Table of band gaps for crystals that contain arsenic

The following table holds calculated values of the band gaps for 16 crystals that contain arsenic. The calculations were done with HSE03 in the unnamed code. The calculations were done on structures that had previously been relaxed with PBE. The mean atomic mass in the table was not calculated but follows from the formula of each crystal.

| crystal | structure | band gap (eV) | mean atomic mass (u) |
|---|---|---|---|
| In2AsP | R3m | 0.4 | 84 |
| Mg4As2O9 | P-3 | 2.7 | 26 |
| In2SbAs | R3m | 0.0 | 107 |
| AlIn2AsP2 | P3m1 | 1.1 | 66 |
| Ga5As2P3 | R3m | 1.6 | 59 |
| AlSb2AsP2 | P3m1 | 0.6 | 68 |
| Ge3As4 | P6_3/m | 0.0 | 74 |
| Al2Sb2AsP3 | Amm2 | 0.0 | 58 |
| In4SbAs2P | Pmm2 | 0.0 | 95 |
| Ga2SbAs | P-4m2 | 0.2 | 84 |
| BAsO4 | I-4 | 6.2 | 25 |
| GaAs | zinc blende | 0.9 | 72 |
| Al2Ga2AsP3 | Amm2 | 1.9 | 45 |
| AlInAsP | P3m1 | 1.3 | 62 |
| Ga2In3As3N2 | Cm | 0.0 | 74 |
| Ga3As2P | Imm2 | 1.3 | 65 |

The mean band gap is 0.2 eV among the 5 crystals that contain antimony and 1.6 eV among the others. A tendency can be seen for the band gap to be smaller where the mean atomic mass is higher. This does not hold for GaAs and Al2Sb2AsP3. The mean atomic mass of GaAs is higher (72 u against 58 u), but its band gap is larger, at 0.9 eV against 0.0 eV.